Band gap, mean nearest-neighbour distance and maximum atomic spin moment across crystals that contain scandium

The table lists band gap, mean nearest-neighbour distance and maximum atomic spin moment for 7 crystals that contain scandium, calculated with PBE in VASP 6.6.1. Mean atomic masses are taken from the formulas, not from the calculations.

| crystal | mean atomic mass (u) | band gap (eV) | mean nearest-neighbour distance (Å) | max. spin moment of an atom (μB) |
|---|---|---|---|---|
| Gd2ScAlO6 (P4/mmm) | 48 | 1.359 | 2.058 | 6.76 |
| GdSc3O6 (Cm) | 39 | 3.616 | 2.036 | 6.76 |
| Y4MgScFe2 (R-3m) | 67 | 0.000 | 3.068 | 2.28 |
| ScCoPd (Imma) | 70 | 0.000 | 2.624 | 1.22 |
| Sc3V3Tl2C2 (P-4m2) | 72 | 0.000 | 2.308 | 1.07 |
| Sc2V2SiGe (P4mm) | 49 | 0.000 | 2.633 | 0.20 |
| Sc2InNi2 (P4/mbm) | 64 | 0.000 | 2.657 | 0.00 |

Crystals with a larger band gap mostly have a smaller mean nearest-neighbour distance. Of the crystals listed, Y4MgScFe2 has the largest mean nearest-neighbour distance (3.068 Å) and GdSc3O6 the smallest mean nearest-neighbour distance (2.036 Å).